**Table of gap between filled and empty levels and defect formation energy for point defects in crystals that contain oxygen**

Below are 9 point defects in crystals that contain oxygen with their gap between filled and empty levels and defect formation energy. Every value comes from a PBE calculation in CP2K.

| crystal | crystal structure | defect | gap between filled and empty levels (eV) | defect formation energy (eV) |
|---|---|---|---|---|
| ZrTiPb2O6 | P4mm | Zr interstitial, cell of 31 atoms | 0.101 | 2.52 |
| AlInO3 | R3c | In-on-Al antisite, cell of 40 atoms | 2.249 | 4.66 |
| HfGeO4 | Cmmm | Li interstitial, cell of 25 atoms | 0.000 | −0.57 |
| TaNbO5 | Pmm2 | Cu interstitial, cell of 29 atoms | 0.000 | 1.57 |
| GeSnO4 | Pmn2_1 | Sn-on-Ge antisite, cell of 24 atoms | 0.576 | 0.17 |
| Al2GaInO6 | R3 | In-on-Al antisite (site 1 of 2), cell of 40 atoms | 2.803 | 4.55 |
| NbO2 | I4_1/a | H interstitial, cell of 25 atoms | 0.000 | 0.91 |
| HfSiO4 | I4_1/amd | Si-on-Hf antisite, cell of 36 atoms | 3.139 | 7.41 |
| Cu2O | Pn-3m | Cu vacancy, cell of 23 atoms | 0.000 | −0.13 |

In general, the gap between filled and empty levels is larger where the defect formation energy is higher, though not in every case. Compare the Cu interstitial in TaNbO5 with the Sn-on-Ge antisite in GeSnO4: a higher defect formation energy for the Cu interstitial in TaNbO5 (1.57 eV against 0.17 eV) comes with a smaller gap between filled and empty levels (0.000 eV against 0.576 eV).

The defects are neutral, and their energies refer to atoms exchanged with the pure elements.